### Results for crystals of four elements: Poisson's ratio, transverse speed of sound and minimum optical phonon frequency

This table holds Poisson's ratio, transverse speed of sound and minimum optical phonon frequency for 8 crystals of four elements. The values come from MACE-MPA-0 calculations run in MACE.

\begin{tabular}{lrrrr}
\hline
crystal & structure & Poisson's ratio & transverse speed of sound (km/s) & min. optical phonon at Γ (cm⁻¹) \\
\hline
Ge4Te2SeS & P2/m & 0.257 & 2.4 & -96.93 \\
TaNbCo5Ru & Pmm2 & 0.309 & 3.1 & 104.79 \\
NiPt5SiGe3 & Amm2 & 0.356 & 2.0 & 40.28 \\
Fe5CoNiPt & P4/mmm & 0.344 & 2.4 & 97.30 \\
TaNbSiC & P4/mmm & 0.292 & 3.3 & -30.42 \\
TaNbCoRu5 & Immm & 0.326 & 2.9 & -25.73 \\
Ga8Sb3As3P2 & P3m1 & 0.281 & 2.4 & 24.99 \\
HfTiN2O & I4mm & 0.366 & 2.6 & 153.83 \\
\hline
\end{tabular}

The Poisson's ratio ranges from 0.257 for Ge4Te2SeS up to 0.366 for HfTiN2O. The minimum optical phonon frequency and the Poisson's ratio tend to rise together: a higher minimum optical phonon frequency usually comes with a higher Poisson's ratio. The tendency does not hold for TaNbCo5Ru and NiPt5SiGe3. The minimum optical phonon frequency of TaNbCo5Ru is higher, at 104.79 cm⁻¹ against 40.28 cm⁻¹, but its Poisson's ratio is lower: 0.309 against 0.356. A quick reading aid for the table: negative entries are imaginary frequencies, and any such mode shows that the structure is not stable as given.